Computed formation energy, longitudinal speed of sound and Young's modulus for crystals of space group P2_1/c

The table lists 13 crystals of space group P2_1/c with their formation energy, longitudinal speed of sound and Young's modulus. All values were calculated with MACE-MPA-0 in MACE 0.3.16.

```
crystal    formation energy (eV/atom)  longitudinal speed of sound (km/s)  Young's modulus (GPa)
CaCdC2O6                      −1.9705                                 5.6                     74
TaIrO4                        −1.8461                                 5.8                    245
CoCuTe4                       −0.1338                                 3.9                     97
TaNbO4                        −2.6932                                 6.5                    200
Ti2SiGe                       −0.6694                                 6.8                    194
IrRuO4                        −0.9564                                 6.6                    311
HfZn2SnO6                     −2.1942                                 6.2                    216
HfTaO4                        −3.1938                                 5.6                    172
CaLa2TiO6                     −3.4599                                 6.3                    164
HfO2                          −3.7336                                 5.8                    241
TaSeN                         −0.7307                                 4.5                    158
Sn2Sb2O7                      −1.4135                                 3.4                     35
BaPO3                         −2.7911                                 3.8                     41
```

In this table, the Young's modulus and the formation energy show no clear relation. At the top of the range in formation energy is CoCuTe4, with −0.1338 eV/atom. At the bottom is HfO2, with −3.7336 eV/atom. Of the crystals in the table, 10 contain oxygen. They average −2.4252 eV/atom in formation energy. The remaining crystals average −0.5113 eV/atom. With almost equal Young's moduli (245 GPa and 241 GPa), TaIrO4 and HfO2 still differ clearly in formation energy: −1.8461 eV/atom against −3.7336 eV/atom.

These calculations do not show whether all of these crystals can be made. Some exist only on paper.